For 8 crystals that contain cadmium, the table gives elastic constant C12, effective electron mass and band gap. Everything in it was computed with r2SCAN in GPAW 26.7.0.

```
crystal     structure  C12 (GPa)  electron mass (mₑ)  band gap (eV)
CdS          wurtzite       52.8                0.16          1.606
In2CdSe4          I-4       23.4                0.15          1.442
ZnCdSe2          P3m1       43.5                0.11          1.220
CdTe         wurtzite       33.4                0.09          1.220
ZnCd2Se3        I-4m2       31.1                0.10          1.181
CdSe         wurtzite       44.4                0.10          1.088
Ga2CdSiAs4      I-42m       50.7                0.06          0.797
MgCdHgTe3        P3m1       30.6                0.08          0.789
```

There's no clear trend linking the band gap to the elastic constant C12 among these crystals.